## Survey of crystals that contain oxygen with respect to static permittivity and effective hole mass

The table below lists the static permittivity and effective hole mass of 20 crystals that contain oxygen, calculated with PBE in VASP 6.6.1.

```
crystal              static relative permittivity  hole mass (mₑ)
Sr2Bi2BrClO4 (Amm2)                          18.6            2.86
SiGeO4 (C222_1)                               4.8            2.62
Zr2HfSiO8 (I-4)                              22.5            2.22
ScInSiGeO7 (P1)                              11.4            2.16
Mg3ZnO4 (Imm2)                                9.9            1.97
ZrGeO4 (Cmmm)                                26.8            1.77
HfSnO4 (P-42_1m)                             18.9            1.77
CsLi6BiO6 (R-3m)                             10.1            1.72
Hf2SiGeO8 (Immm)                             23.2            1.70
Li6CdO4 (P4_2/nmc)                           19.6            1.70
ScBO3 (R-3c)                                 15.1            1.69
SiGe3N4O2 (P1)                                7.4            1.63
BaTi2PbO6 (P4mm)                             41.2            1.61
HfTiO4 (Pnc2)                                34.1            1.51
LaTi2TaO8 (I-4m2)                            24.8            1.36
MgO (P6_3mc)                                  6.0            1.07
SnPbO3 (R32)                                 24.5            1.05
La2TiPbO6 (R-3)                             114.2            0.88
Li8S3O (Pm-3m)                               11.9            0.79
Si2As2O (Cmc2_1)                             11.1            0.78
```

For the crystals listed, the effective hole mass gives no reliable indication of the static permittivity. Of the crystals in the table, La2TiPbO6 has the highest static permittivity at 114.2, and SiGeO4 the lowest at 4.8.